Crystals that contain molybdenum: calculated electron mean free path at 300 K, c-axis phonon-limited resistivity at 300 K, density and formation energy

This table gives electron mean free path at 300 K, c-axis phonon-limited resistivity at 300 K, density and formation energy for 13 crystals that contain molybdenum. The values are not measured. They were calculated with r2SCAN, using the unnamed plane-wave code.

| crystal | electron mean free path at 300 K (nm) | c-axis phonon-limited resistivity at 300 K (μΩ cm) | density (g/cm³) | formation energy (eV/atom) |
|---|---|---|---|---|
| Ti3Mo2 (R-3m) | 2.0 | 39.5 | 6.880 | -0.1117 |
| TiMoC2 (P-3m1) | 2.6 | 89.0 | 6.532 | -0.2971 |
| Cu4Mo (I4/m) | 3.4 | 32.1 | 9.382 | 0.3226 |
| Mo3B2 (P4/mbm) | 4.6 | 28.1 | 9.046 | -0.4007 |
| Pt4Mo (I4/m) | 4.9 | 27.7 | 19.160 | -0.2804 |
| Rh5Mo (P-62m) | 5.3 | 12.7 | 12.135 | -0.1695 |
| Ti2RuMo (P4/mmm) | 6.9 | 12.9 | 8.081 | -0.4461 |
| TiAlWMo (P4mm) | 7.6 | 59.3 | 9.374 | -0.2199 |
| TaMo2CN2 (P-6m2) | 9.4 | 15.1 | 11.002 | -0.7024 |
| Al5Mo (R-3c) | 11.6 | 20.4 | 4.216 | -0.2631 |
| WMo2 (P4/mmm) | 13.0 | 6.6 | 13.226 | -0.0049 |
| TiMo7 (P4/mmm) | 14.5 | 6.9 | 9.572 | -0.0926 |
| TaW5Mo2 (I4/mmm) | 21.9 | 4.7 | 16.713 | -0.0497 |

The c-axis phonon-limited resistivity at 300 K and the electron mean free path at 300 K tend to move in opposite directions: a higher c-axis phonon-limited resistivity at 300 K usually goes with a shorter electron mean free path at 300 K. TiAlWMo and Mo3B2 do not follow this tendency. TiAlWMo has the higher c-axis phonon-limited resistivity at 300 K (59.3 μΩ cm against 28.1 μΩ cm), but its electron mean free path at 300 K is longer (7.6 nm against 4.6 nm).